Each row of the table is one of 6 crystals that contain zinc. The columns hold volume per atom and band gap, and these were computed in VASP 6.6.1 with LDA.

```
crystal             volume per atom (Å³)  band gap (eV)
ZnPbTeSe (P3m1)                    30.43            0.3
Zn3Cd2SeS4 (I-4m2)                 21.24            1.2
BaZnSO (Cmcm)                      18.56            2.0
Zn2Al3 (P-3m1)                     16.77            0.0
LiZnAuSn (F-43m)                   16.67            0.0
HfZn3 (Cu3Au type)                 15.18            0.0
```

On the whole, a larger band gap goes with a larger volume per atom in this table. A few crystals may not follow this. Not every pair fits. Compare BaZnSO (band gap 2.0 eV, volume per atom 18.56 Å³) with ZnPbTeSe (band gap 0.3 eV, volume per atom 30.43 Å³). The band gap is larger for BaZnSO, and yet the volume per atom is smaller.